Here we list 13 crystals that contain silver together with their density of states near the Fermi level and volume per atom. The values are results of PBEsol calculations that we run in VASP 6.6.1.

<table>
<tr><th>crystal</th><th>structure</th><th>DOS within 0.2 eV of the Fermi level (states/eV per atom)</th><th>volume per atom (Å³)</th></tr>
<tr><td>In4Ag</td><td>I4_1/a</td><td>0.446</td><td>24.1</td></tr>
<tr><td>CuAgSn3</td><td>P3m1</td><td>0.406</td><td>22.2</td></tr>
<tr><td>Ag5I2N</td><td>R-3m</td><td>0.192</td><td>21.5</td></tr>
<tr><td>AgAu4Sb</td><td>P-6m2</td><td>0.301</td><td>18.3</td></tr>
<tr><td>Ag5Ge2</td><td>R-3m</td><td>0.319</td><td>17.8</td></tr>
<tr><td>CdAg3</td><td>P6_3/mmc</td><td>0.226</td><td>17.3</td></tr>
<tr><td>In2Ni2CuAg</td><td>Amm2</td><td>0.466</td><td>17.0</td></tr>
<tr><td>CuAgAuSn</td><td>Pmmm</td><td>0.298</td><td>16.9</td></tr>
<tr><td>AlAg</td><td>Pm</td><td>0.282</td><td>16.2</td></tr>
<tr><td>Cu3Ag3Sn2</td><td>Pmm2</td><td>0.268</td><td>16.1</td></tr>
<tr><td>Ag2Pt2WMo3</td><td>Pmm2</td><td>0.555</td><td>15.3</td></tr>
<tr><td>LiAg3Sn2H4</td><td>C2</td><td>0.211</td><td>14.1</td></tr>
<tr><td>AgPt2SbO4</td><td>Immm</td><td>0.822</td><td>13.0</td></tr>
</table>

In this table, volume per atom and density of states near the Fermi level show no clear relation. For volume per atom, the values run between 13.0 Å³ for AgPt2SbO4 and 24.1 Å³ for In4Ag.